For 8 films that contain titanium, the work function and density of states near the Fermi level were calculated with r2SCAN+rVV10 using VASP 6.6.1, and the results are collected in the table below. Structural relaxation had been carried out beforehand with PBE, and the resulting structures were used without further change.

```
crystal,crystal structure,film,work function (eV),DOS within 0.2 eV of the Fermi level (states/eV per atom)
TiIrSi2(010),Pmc2_1,4.7 Å,4.9,0.626
TiNiSi2(100),Pmn2_1,3.8 Å,4.6,0.577
TiRu(110),CsCl type,13.1 Å,4.6,0.577
TiAl3Ni2(10-10),P-3m1,4.8 Å,4.5,0.835
TiAl2(001),I4_1/amd,18.2 Å,4.4,0.425
TiS(11-20),WC type,9.8 Å,3.7,0.548
TiTaNbC3(110),I4mm,6.7 Å,3.6,0.236
Zr2TiN3(001),I4/mmm,13.5 Å,2.1,0.364
```

- Of the crystals in the table, TiIrSi2(010) has the largest work function (4.9 eV) and Zr2TiN3(001) the smallest (2.1 eV).
- On the whole, the work function is larger where the density of states near the Fermi level is higher.
- The tendency does not hold for TiAl3Ni2(10-10) and TiNiSi2(100). The density of states near the Fermi level is 0.835 states/eV per atom for TiAl3Ni2(10-10) and 0.577 states/eV per atom for TiNiSi2(100), but the work function of TiAl3Ni2(10-10), 4.5 eV, is smaller than the 4.6 eV of TiNiSi2(100).